Crystals of space group Imm2: effective electron mass, minimum direct gap and density

So what we're looking at is effective electron mass, minimum direct gap and density for 12 crystals of space group Imm2, all calculated with r2SCAN in VASP.

| crystal | electron mass (mₑ) | minimum direct gap (eV) | density (g/cm³) |
|---|---|---|---|
| Cd4HgTe3Se2 | 0.1 | 0.543 | 6.04 |
| GaIn4P5 | 0.1 | 1.150 | 4.63 |
| Na3LiZn2S4 | 0.3 | 2.147 | 2.83 |
| Si4SnC5 | 0.3 | 1.330 | 4.27 |
| Mg2Hg3O5 | 0.3 | 0.600 | 8.25 |
| Ga2BP3 | 0.3 | 1.443 | 3.95 |
| Hg2SiH2O5 | 0.4 | 1.481 | 5.89 |
| Cd2SiH2O5 | 0.4 | 2.900 | 3.96 |
| HfSiO4 | 0.7 | 5.398 | 3.20 |
| SnSiO4 | 0.7 | 3.539 | 2.76 |
| Zr2Si3O10 | 0.9 | 5.954 | 1.72 |
| Ta3N5 | 1.5 | 1.773 | 11.03 |

- For density, the two ends are Ta3N5 at 11.03 g/cm³ and Zr2Si3O10 at 1.72 g/cm³.
- If you sort by density, the minimum direct gap mostly goes down, so a higher density tends to come with a smaller minimum direct gap.
- If you compare Ta3N5 with GaIn4P5, it goes against the trend. Ta3N5 has the higher density (11.03 g/cm³ against 4.63 g/cm³), and still its minimum direct gap (1.773 eV) is larger than that of GaIn4P5 (1.150 eV).
- Take the 6 crystals that contain silicon. Their mean density is 3.63 g/cm³. For the remaining crystals it's 6.12 g/cm³.

Calculations of this kind do not show whether all of these crystals can be made, and some of them exist only on paper.